For 12 crystals that contain vanadium, the table gives the elastic constant C12 and volume per atom as calculated with PET-OMat-S using UPET 0.3.1.

```
crystal,C12 (GPa),volume per atom (Å³)
TaNbV2CN3 (P4mm),231.1,10.1
VNi2 (I4/mmm),224.9,11.6
Ta2VC3 (I4/mmm),223.0,10.6
V2IrRuO6 (R3),200.0,10.7
HfTaVC3 (P-3m1),147.2,10.9
HfV2Si (Heusler),138.3,14.8
VNiSi4 (R-3m),115.6,14.2
HfV2 (cubic Laves),112.8,16.3
Ca2VBO6 (R3),99.9,12.0
VGaSnC (P3m1),75.2,17.3
ScV2N2Cl (P-6m2),61.0,12.6
VHI (P6_3/mmc),56.1,23.4
```

In most cases, a crystal with a higher elastic constant C12 has a smaller volume per atom. HfV2Si runs against this: its elastic constant C12 is higher than that of Ca2VBO6 (138.3 GPa against 99.9 GPa), yet its volume per atom is larger (14.8 Å³ against 12.0 Å³). The volume per atom ranges from 10.1 Å³ for TaNbV2CN3 to 23.4 Å³ for VHI.